Quantum ESPRESSO 7.5 calculations with PBEsol gave the substitution energy and maximum gap near the Fermi level of the 15 point defects in crystals that contain aluminium tabulated below.

| crystal | crystal structure | defect | substitution energy (eV) | max. gap near the Fermi level (eV) |
|---|---|---|---|---|
| LaAl2BiO6 | R32 | Ti-doped, cell of 40 atoms | -1.8 | 2.2 |
| AlGa2In2P5 | R3m | Ti-doped, cell of 30 atoms | -0.2 | 0.4 |
| Al3Sb2P | I-4m2 | Se-doped, cell of 30 atoms | 0.3 | 0.7 |
| AlGa2P3 | P3m1 | Zn-doped, cell of 24 atoms | 1.0 | 1.3 |
| LiAlS2 | P3m1 | Cd-doped, cell of 36 atoms | 1.6 | 1.6 |
| AlBN2 | P3m1 | Si-doped, −2% biaxial strain in the (0001) plane, cell of 32 atoms | 1.9 | 3.0 |
| Al6Te2Se3S | – | Sb-doped, sheet, cell of 36 atoms | 2.4 | 1.2 |
| AlP | wurtzite | Si-doped, cell of 36 atoms | 2.6 | 1.5 |
| AlGa2N3 | Immm | Cd-doped, cell of 30 atoms | 3.3 | 1.2 |
| Sc2AlN3 | Immm | Ca-doped, cell of 30 atoms | 3.7 | 0.6 |
| Y2Sc2AlN5 | R3m | Sr-doped, cell of 30 atoms | 3.9 | 0.2 |
| YScAl2N4 | R-3m | C-doped, cell of 32 atoms | 4.2 | 0.3 |
| SrLaAlO4 | I4mm | Br-doped, cell of 35 atoms | 5.1 | 2.9 |
| LiAlO2 | R-3m | Ge-doped, +1% biaxial strain in the (0001) plane, cell of 52 atoms | 6.0 | 3.7 |
| AlGaO3 | R3c | Hg-doped, cell of 40 atoms | 6.3 | 2.7 |

The substitution energy ranges from -1.8 eV for Ti-doped LaAl2BiO6 to 6.3 eV for Hg-doped AlGaO3. In this table, the maximum gap near the Fermi level does not follow the substitution energy in any clear way. Mean substitution energy: 0.9 eV for the 4 crystals that contain phosphorus, 3.3 eV for the rest.

The energies given are for neutral defects, taking the pure elements as the source and sink of exchanged atoms.